# Lattice parameter a, density of states near the Fermi level and density for a set of crystals of space group Pm-3n

For 10 crystals of space group Pm-3n, the lattice parameter a, density of states near the Fermi level and density below were calculated with PBEsol in CP2K. Unlike the other columns, the mean atomic mass comes from the formula, not from the calculations.

\begin{tabular}{lrrrr}
\hline
crystal & mean atomic mass (u) & a (Å) & DOS within 0.2 eV of the Fermi level (states/eV per atom) & density (g/cm³) \\
\hline
V3Ir & 86.3 & 4.735 & 0.7 & 10.8 \\
V3Pb & 90.0 & 4.984 & 1.5 & 9.7 \\
Cr3Si & 46.0 & 4.469 & 0.7 & 6.8 \\
VPb3 & 168.1 & 6.002 & 0.8 & 10.3 \\
AlMo3 & 78.7 & 4.929 & 0.5 & 8.7 \\
Cr3Pt & 87.8 & 4.621 & 1.5 & 11.8 \\
Ta3Si & 142.7 & 5.077 & 1.1 & 14.5 \\
Nb3Ir & 117.7 & 5.127 & 0.7 & 11.6 \\
VSi3 & 33.8 & 4.733 & 0.5 & 4.2 \\
Re3Si & 146.7 & 4.827 & 0.9 & 17.3 \\
\hline
\end{tabular}

Crystals with a larger lattice parameter a mostly have a higher mean atomic mass. The tendency does not hold for V3Pb against Re3Si. With a lattice parameter a of 4.984 Å against 4.827 Å, V3Pb still has a mean atomic mass of 90.0 u, which is lower than the 146.7 u of Re3Si. Another exception follows from AlMo3 and Cr3Pt. Although AlMo3 has a larger lattice parameter a (4.929 Å, against 4.621 Å for Cr3Pt), its mean atomic mass is lower: 78.7 u against 87.8 u. At 6.002 Å, the lattice parameter a of VPb3 is the largest. At 4.469 Å, that of Cr3Si is the smallest.